# Calculated effective hole mass and density of crystals that contain indium

For 14 crystals that contain indium, the table gives the effective hole mass and density as calculated with WC in SIESTA 5.4.2.

```
crystal      structure  hole mass (mₑ)  density (g/cm³)
InAlSb2          I-42d            0.09              5.0
AlInAs2          I-42d            0.17              4.7
Al4In2As3P3         Cm            0.23              3.8
InTl2Br3          Cmmm            0.31              7.1
YSc2InN4          P2/m            0.41              5.8
Sc5InN6             Cm            0.41              4.3
Sc4In3N7           R3m            0.43              6.2
InAlN2            R-3m            0.68              6.6
CsInS2          I4/mcm            0.68              4.4
ScInN2            C2/c            0.69              6.5
ScInN2             R3m            0.90              5.2
InCdS2Cl          P2/m            1.04              4.6
AlInO3             R-3            1.87              5.9
ZnAlInO4           R3m            2.47              5.7
```

Knowing the effective hole mass of a crystal here says little about its density. Although the effective hole mass of CsInS2 (0.68 mₑ) is close to that of ScInN2 (C2/c) (0.69 mₑ), their densities differ clearly, at 4.4 g/cm³ and 6.5 g/cm³. The largest effective hole mass in the table belongs to ZnAlInO4, the smallest effective hole mass to InAlSb2.